## Surface energy and mean nearest-neighbour distance of films that contain chlorine

Here are the surface energy and mean nearest-neighbour distance of 15 films that contain chlorine, as obtained from MACE-MPA-0 calculations with MACE.

```
crystal          crystal structure    film  surface energy (J/m²)  mean nearest-neighbour distance (Å)
Ti2NCl(10-10)                P-3m1   7.9 Å                   0.84                                 2.18
LiCl(10-10)               wurtzite   6.8 Å                   0.19                                 2.31
FeCl2(100)                  rutile   5.9 Å                  −0.01                                 2.38
LiInAsCl(11-20)                R3m   6.3 Å                   0.43                                 2.47
Na3ScCl6(010)               P2_1/c   7.2 Å                   0.25                                 2.51
Mg2PCl(11-20)                P-6m2   6.7 Å                   0.29                                 2.52
Li2BrCl(110)                P4/mmm  21.4 Å                   0.12                                 2.59
Cs2MoCl6(111)                Fm-3m  12.2 Å                   0.05                                 2.70
ThCl4(110)                I4_1/amd  14.9 Å                   0.16                                 2.72
Na3BrCl2(11-20)              P-6m2   6.0 Å                   0.29                                 2.73
Cs2SnCl6(111)                Fm-3m  18.6 Å                   0.07                                 2.76
BiSeCl(010)                   Pnma   6.2 Å                   0.40                                 2.78
NaCl(110)                rock salt  21.8 Å                   0.36                                 2.82
TlCl(001)                rock salt   9.5 Å                   0.11                                 3.16
RbCl(001)                rock salt  10.0 Å                   0.13                                 3.30
```

RbCl(001) has the largest mean nearest-neighbour distance in the table at 3.30 Å, and Ti2NCl(10-10) the smallest mean nearest-neighbour distance at 2.18 Å. For this set, knowing the mean nearest-neighbour distance tells you little about the surface energy.